### Calculated values: ionisation energy, band gap and electron affinity of films with (100) faces that contain arsenic

Below, 14 films with (100) faces that contain arsenic with their ionisation energy, band gap and electron affinity, each value calculated at the HSE06@PBE level in GPAW. Before these calculations, all crystal structures were relaxed with PBE.

```
crystal,crystal structure,film,ionisation energy (eV),band gap (eV),electron affinity (eV)
AlGa2As3(100),Imm2,10.2 Å,5.439,1.5,3.9
Al2Ga3As5(100),Imm2,4.1 Å,5.817,2.4,3.4
Al3As2N(100),I-4m2,9.4 Å,5.143,1.2,4.0
In3AsP2(100),I-4m2,4.3 Å,5.620,2.3,3.3
AlIn2As3(100),I-4m2,4.3 Å,5.556,2.2,3.4
Ga4In2SbAsP4(100),–,"8 Å, Sb at the surface",5.348,1.8,3.6
AlIn2AsP2(100),Imm2,8.3 Å,5.748,2.1,3.6
AlGa2As2P(100),Imm2,8.0 Å,5.618,1.8,3.8
Ga5AsP4(100),Imm2,3.9 Å,5.982,2.5,3.4
Al2GaAs3(100),–,"8 Å, As at the surface",5.638,1.8,3.8
ZnAs(100),Pbca,8.6 Å,5.411,1.3,4.1
Al2InAs2P(100),Imm2,8.2 Å,5.706,1.9,3.8
GaIn2AsP2(100),Imm2,8.3 Å,5.567,1.9,3.7
Al2Ga3AsP4(100),Imm2,3.9 Å,6.166,2.7,3.4
```

Band gap and electron affinity run against each other here: a larger band gap mostly comes with a smaller electron affinity. The tendency breaks for Al2InAs2P(100) and Ga4In2SbAsP4(100). Although the band gap of Al2InAs2P(100) (1.9 eV) is larger than that of Ga4In2SbAsP4(100) (1.8 eV), the electron affinity of Al2InAs2P(100) (3.8 eV) is larger than that of Ga4In2SbAsP4(100) (3.6 eV). Splitting the table, the 8 crystals that contain phosphorus average 2.1 eV in band gap, against 1.7 eV for all others.